For each of 11 crystals that contain cadmium, the table records the minimum direct gap and density as calculated with SCAN in VASP 6.6.1.

```json
[
  {"crystal": "CdSe", "structure": "NiAs type", "minimum direct gap (eV)": 0.454, "density (g/cm³)": 6.8},
  {"crystal": "NaCdCuTe2", "structure": "P-4m2", "minimum direct gap (eV)": 0.556, "density (g/cm³)": 5.4},
  {"crystal": "MgCd2AsP", "structure": "P3m1", "minimum direct gap (eV)": 0.596, "density (g/cm³)": 5.6},
  {"crystal": "Cd2SeS", "structure": "P-4m2", "minimum direct gap (eV)": 1.158, "density (g/cm³)": 5.2},
  {"crystal": "Cd3SeS2", "structure": "I-4m2", "minimum direct gap (eV)": 1.235, "density (g/cm³)": 5.0},
  {"crystal": "CdS", "structure": "zinc blende", "minimum direct gap (eV)": 1.473, "density (g/cm³)": 4.8},
  {"crystal": "CdPbS2", "structure": "R3m", "minimum direct gap (eV)": 1.570, "density (g/cm³)": 5.4},
  {"crystal": "KCdHCO3", "structure": "P-6m2", "minimum direct gap (eV)": 1.889, "density (g/cm³)": 3.8},
  {"crystal": "Al2CdSe4", "structure": "spinel", "minimum direct gap (eV)": 2.011, "density (g/cm³)": 5.0},
  {"crystal": "Sc2CdS4", "structure": "I-4", "minimum direct gap (eV)": 3.082, "density (g/cm³)": 3.0},
  {"crystal": "CsLuCdS3", "structure": "Cmcm", "minimum direct gap (eV)": 3.230, "density (g/cm³)": 5.1}
]
```

There is a general tendency for the minimum direct gap to be smaller in crystals with a higher density. The tendency does not hold for CsLuCdS3 and CdS. With a density of 5.1 g/cm³, CsLuCdS3 exceeds CdS (4.8 g/cm³), while its minimum direct gap of 3.230 eV is larger than the 1.473 eV of CdS.